Change in volume per atom and maximum gap near the Fermi level of point defects in crystals that contain tellurium

The table gives calculated change in volume per atom and maximum gap near the Fermi level for 16 point defects in crystals that contain tellurium. The calculations were done in the unnamed code at the rVV10 level.

| crystal | crystal structure | defect | change in volume (%) | max. gap near the Fermi level (eV) |
|---|---|---|---|---|
| Ge4TeSeS2 | Pm | 25% N | -3.19 | 0.730 |
| Bi2Te3 | R-3m | Mn-doped, cell of 35 atoms | -2.13 | 0.222 |
| Sb2Te3 | R-3m | Li-doped, cell of 35 atoms | -1.49 | 0.243 |
| Sb2TeSe2 | R3m | P-doped, cell of 35 atoms | -1.12 | 0.248 |
| GeBi2Te4 | R-3m | In-doped, cell of 28 atoms | -1.06 | 0.367 |
| WMoTe4 | P-3m1 | Sb-doped, cell of 36 atoms | -0.61 | 0.450 |
| WTeSe | P6_3mc | As-doped, cell of 24 atoms | -0.48 | 0.476 |
| WMo3Te7Se | P3m1 | Cr-doped, cell of 48 atoms | -0.30 | 0.478 |
| As2Te3 | P-1 | P-doped, cell of 50 atoms | -0.25 | 0.349 |
| ScGe2SbTe5 | P3m1 | 7.14% Li | -0.14 | 0.528 |
| Ga4Te3S | Cm | Si-doped, cell of 32 atoms | -0.09 | 0.392 |
| WTe2 | P6_3/mmc | 5.56% Ti | 0.02 | 0.681 |
| GeBi4Te7 | P-3m1 | Cl-doped, cell of 36 atoms | 0.12 | 0.419 |
| GeSb4Te6S | P-3m1 | Hf-doped, cell of 36 atoms | 0.26 | 0.401 |
| GeSb2Te4 | R3m | 14.3% Mg | 0.31 | 0.309 |
| Bi2Sb2Te3Se3 | R3m | 11.1% I | 1.75 | 0.319 |

Knowing the change in volume per atom of a crystal in this table does not tell us much about its maximum gap near the Fermi level. The change in volume per atom ranges from -3.19 % for Ge4TeSeS2 with 25% N up to 1.75 % for Bi2Sb2Te3Se3 with 11.1% I.